**Results for films that contain nickel (ionisation energy and mean nearest-neighbour distance)**

Here are 7 films that contain nickel. For each I give the ionisation energy and mean nearest-neighbour distance as I calculated them at the PBEsol level with VASP.

```json
[
  {"crystal": "LiNiO2(100)", "crystal structure": "C2/m", "film": "4.7 Å", "ionisation energy (eV)": 6.724, "mean nearest-neighbour distance (Å)": 1.83},
  {"crystal": "NaNiO2(100)", "crystal structure": "C2/m", "film": "5.0 Å", "ionisation energy (eV)": 6.474, "mean nearest-neighbour distance (Å)": 1.93},
  {"crystal": "La2ZnNiO6(11-20)", "crystal structure": "R-3", "film": "8.2 Å", "ionisation energy (eV)": 6.054, "mean nearest-neighbour distance (Å)": 1.97},
  {"crystal": "CoNiB2(110)", "crystal structure": "Amm2", "film": "4.1 Å", "ionisation energy (eV)": 5.407, "mean nearest-neighbour distance (Å)": 1.89},
  {"crystal": "ScNiSb(110)", "crystal structure": "half-Heusler", "film": "8.5 Å", "ionisation energy (eV)": 3.896, "mean nearest-neighbour distance (Å)": 2.52},
  {"crystal": "LuScNi2Sb2(11-20)", "crystal structure": "R3m", "film": "8.6 Å", "ionisation energy (eV)": 3.781, "mean nearest-neighbour distance (Å)": 2.54},
  {"crystal": "Y2Ni2BiSb(11-20)", "crystal structure": "R3m", "film": "8.9 Å", "ionisation energy (eV)": 3.575, "mean nearest-neighbour distance (Å)": 2.62}
]
```

As far as I can see, ionisation energy tends to drop as mean nearest-neighbour distance rises in this set. One case that goes against this is NaNiO2(100) and CoNiB2(110): NaNiO2(100) has the larger mean nearest-neighbour distance of the two (1.93 Å against 1.89 Å), yet its ionisation energy of 6.474 eV is higher than the 5.407 eV of CoNiB2(110).